# Calculated density of states near the Fermi level, density and mean nearest-neighbour distance of crystals that contain molybdenum

We computed the density of states near the Fermi level, density and mean nearest-neighbour distance of 10 crystals that contain molybdenum at the PBE level in SIESTA, and the table gathers the values. The mean atomic mass needs no calculation beyond the formula of each crystal.

<table>
<tr><th>crystal</th><th>structure</th><th>DOS within 0.2 eV of the Fermi level (states/eV per atom)</th><th>density (g/cm³)</th><th>mean atomic mass (u)</th><th>mean nearest-neighbour distance (Å)</th></tr>
<tr><td>TaMo</td><td>P4/nmm</td><td>0.6</td><td>13.56</td><td>138</td><td>2.78</td></tr>
<tr><td>TaMoN</td><td>P4/nmm</td><td>0.3</td><td>12.84</td><td>97</td><td>2.20</td></tr>
<tr><td>TaMo2</td><td>CdI2 type</td><td>0.5</td><td>12.46</td><td>124</td><td>2.76</td></tr>
<tr><td>TiTaMo2</td><td>Heusler</td><td>1.2</td><td>10.61</td><td>105</td><td>2.78</td></tr>
<tr><td>TiRu2Mo</td><td>P4/mmm</td><td>0.8</td><td>9.70</td><td>86</td><td>2.65</td></tr>
<tr><td>MoC</td><td>rock salt</td><td>0.6</td><td>8.57</td><td>54</td><td>2.19</td></tr>
<tr><td>TiMo3N4</td><td>P-3m1</td><td>0.4</td><td>8.07</td><td>49</td><td>2.17</td></tr>
<tr><td>Ti2Mo2CN</td><td>I-4m2</td><td>0.8</td><td>6.78</td><td>52</td><td>2.04</td></tr>
<tr><td>NiRu2Mo2Si4</td><td>P3m1</td><td>0.7</td><td>6.72</td><td>63</td><td>2.42</td></tr>
<tr><td>TaVMoSi6</td><td>P2</td><td>0.4</td><td>6.66</td><td>55</td><td>2.52</td></tr>
</table>

On the whole, the density rises with the mean atomic mass. The trend does not hold for TaVMoSi6 and TiMo3N4. Although the mean atomic mass of TaVMoSi6 is higher (55 u versus 49 u), its density (6.66 g/cm³) is lower than that of TiMo3N4 (8.07 g/cm³). The lower density of TaVMoSi6 comes from its larger volume per atom. It has 13.75 Å³, compared with 10.07 Å³ for TiMo3N4, and this outweighs its heavier atoms. NiRu2Mo2Si4 and MoC form a further exception. At 63 u, NiRu2Mo2Si4 has a higher mean atomic mass than MoC, which reaches 54 u. Its density, however, is lower than that of MoC, with 6.72 g/cm³ against 8.57 g/cm³. NiRu2Mo2Si4 has heavier atoms than MoC, yet it is less dense. The reason is the volume per atom, which is 15.52 Å³ for NiRu2Mo2Si4 and 10.46 Å³ for MoC. The density is highest for TaMo (13.56 g/cm³) and lowest for TaVMoSi6 (6.66 g/cm³).

Calculations with PBE usually give slightly larger volumes than measurements, so the densities come out slightly too low.